Calculated values of mean nearest-neighbour distances for crystals of space group Cm that contain antimony

The following table reports calculated mean nearest-neighbour distances for 7 crystals of space group Cm that contain antimony, obtained with RPBE in SIESTA 5.4.2. The mean atomic mass is included for reference and is fixed by the formula, independent of the calculations.

```
crystal,mean nearest-neighbour distance (Å),mean atomic mass (u)
Pd6Bi3SbSe4,2.62,121.65
AlGa5Sb5N,2.49,83.20
Ba3InCdSb4,3.21,125.14
AlGa5Sb5P,2.63,84.61
Pd6BiSb3Se4,2.62,109.19
AlGa5Sb5As,2.67,88.28
SrHfSb6,3.01,124.58
```

For the majority of entries, a crystal whose mean nearest-neighbour distance is larger than that of another also has a higher mean atomic mass. For AlGa5Sb5As and Pd6Bi3SbSe4 the trend is reversed: AlGa5Sb5As has the larger mean nearest-neighbour distance of the two (2.67 Å against 2.62 Å), while its mean atomic mass is lower (88.28 u against 121.65 u).